# Crystals that contain nitrogen and their shear modulus, minimum optical phonon frequency, formation energy and maximum zone-centre phonon frequency without LO shift

Listed here are 12 crystals that contain nitrogen with their shear modulus, minimum optical phonon frequency, formation energy and maximum zone-centre phonon frequency without LO shift. The values come from calculations with MACE-MPA-0, run in MACE.

| crystal | shear modulus (GPa) | min. optical phonon at Γ (cm⁻¹) | formation energy (eV/atom) | max. phonon at Γ, no LO shift (cm⁻¹) |
|---|---|---|---|---|
| Ge3Sn3N8 (Imm2) | 96.48 | 105 | 0.10 | 724 |
| Zn3N2O8 (P2_1/c) | 30.64 | 11 | -0.68 | 948 |
| Sc2AlInN4 (I4/mmm) | 129.90 | -167 | -1.12 | 530 |
| YScN2 (P4/mmm) | 142.56 | -82 | -1.77 | 518 |
| HfTaNbN3 (I4mm) | 112.50 | 82 | -1.28 | 561 |
| Sc3AlN4 (Pmmm) | 148.01 | -63 | -1.70 | 649 |
| HfTiN2 (C2/m) | 132.45 | 112 | -1.79 | 588 |
| Sc3InN (Pm-3m) | 79.37 | 137 | -1.15 | 378 |
| Zr2HfN3 (P-3m1) | 129.29 | 95 | -1.78 | 481 |
| TiFe3N (Pm-3m) | 82.63 | 89 | -0.28 | 494 |
| Zn2InPN4 (I-4) | 74.04 | 139 | -0.28 | 783 |
| HfTi5N6 (P-31m) | 140.45 | 128 | -1.50 | 568 |

Crystals with a higher formation energy tend to have a lower shear modulus. Against the trend, Ge3Sn3N8 combines a higher formation energy than Zn3N2O8 (0.10 eV/atom versus -0.68 eV/atom) with a higher shear modulus (96.48 GPa versus 30.64 GPa).

Between HfTiN2, at -1.79 eV/atom, and Ge3Sn3N8, at 0.10 eV/atom, lie all other formation energies of the table. The 4 crystals that contain hafnium have a mean formation energy of -1.59 eV/atom. The others average -0.86 eV/atom. Imaginary phonon frequencies appear in the table with a negative sign. If one is present, the structure is not stable in the form shown.